**Crystals of space group Pmm2: formation energy, mean nearest-neighbour distance and maximum zone-centre phonon frequency without LO shift**

We calculated the formation energy, mean nearest-neighbour distance and maximum zone-centre phonon frequency without LO shift for 11 crystals of space group Pmm2, using PET-OMat-S in UPET 0.3.1, and collected the results in the table that follows. Unlike the other columns, the mean atomic mass follows from the formula alone.

| crystal | formation energy (eV/atom) | mean nearest-neighbour distance (Å) | mean atomic mass (u) | max. phonon at Γ, no LO shift (cm⁻¹) |
|---|---|---|---|---|
| BaTiTe2H2 | -0.64 | 2.36 | 74 | 1291.5 |
| VWC2 | -0.19 | 2.15 | 65 | 643.4 |
| VWN2 | -0.79 | 2.13 | 66 | 632.3 |
| ZrTa3Si4 | -0.31 | 2.67 | 93 | 392.8 |
| Al5Ag2IrRu | 0.11 | 2.54 | 72 | 382.4 |
| ZrHfPb2S6 | -1.03 | 2.53 | 88 | 379.5 |
| GaIn3SbP3 | -0.19 | 2.54 | 79 | 315.6 |
| MnFe2Co7Pt2 | -0.06 | 2.50 | 81 | 278.1 |
| Fe2Ni3Pd2Ru | 0.05 | 2.53 | 75 | 251.3 |
| CdHgSeS | -0.39 | 2.62 | 106 | 232.3 |
| Fe2CoPt2Ru3 | 0.05 | 2.60 | 108 | 220.4 |

BaTiTe2H2 comes out with the highest maximum zone-centre phonon frequency without LO shift in the table, 1291.5 cm⁻¹, while Fe2CoPt2Ru3 has the lowest, 220.4 cm⁻¹. Looking across the table, a higher mean atomic mass tends to come with a lower maximum zone-centre phonon frequency without LO shift. The tendency does not hold for every pair. ZrTa3Si4 has the higher mean atomic mass (93 u against 75 u for Fe2Ni3Pd2Ru), yet its maximum zone-centre phonon frequency without LO shift of 392.8 cm⁻¹ is higher than that of Fe2Ni3Pd2Ru, at 251.3 cm⁻¹. Likewise, if you compare BaTiTe2H2 with VWN2, you find that the mean atomic mass of BaTiTe2H2 is higher, at 74 u versus 66 u, but the maximum zone-centre phonon frequency without LO shift of BaTiTe2H2 (1291.5 cm⁻¹) is higher than that of VWN2 (632.3 cm⁻¹). Of the crystals here, 3 contain iron. Their mean maximum zone-centre phonon frequency without LO shift is 249.9 cm⁻¹, against 533.7 cm⁻¹ for the others.